### Computed densities of selected crystals of space group Fmm2

For 17 crystals of space group Fmm2, the densities were calculated in UPET with PET-OMat-S. The results are tabulated here. Mean atomic mass is taken from the formula, not from the calculations.

| crystal | mean atomic mass (u) | density (g/cm³) |
|---|---|---|
| SiC3 | 16 | 3.13 |
| Cu2SiP2Cl2 | 41 | 2.93 |
| Cu2GeP2Cl2 | 48 | 3.76 |
| Al4CoNi2Rh | 48 | 6.49 |
| Cr2Fe2Ni | 55 | 8.05 |
| Ga2B2Sb3P | 70 | 5.38 |
| Ga4In4Sb5AsP2 | 93 | 5.17 |
| TaW7N8 | 99 | 15.69 |
| NiCuIr | 105 | 13.46 |
| Rb2Pt3Se2S2 | 109 | 6.49 |
| Nb2WMo2 | 112 | 11.10 |
| PtRu7 | 113 | 13.42 |
| NbWMo | 124 | 12.38 |
| NbW2Mo2 | 130 | 13.22 |
| Ta10Si3Ge3 | 132 | 13.32 |
| TaW3Mo | 166 | 16.73 |
| In3Au12Sb | 177 | 15.34 |

A higher mean atomic mass mostly goes with a higher density in this table. NbWMo runs against this: its mean atomic mass is higher than that of TaW7N8 (124 u against 99 u), yet its density is lower (12.38 g/cm³ against 15.69 g/cm³). Volume per atom 16.662 Å³ for NbWMo, 10.448 Å³ for TaW7N8. This difference accounts for the lower density of NbWMo, whose atoms are heavier.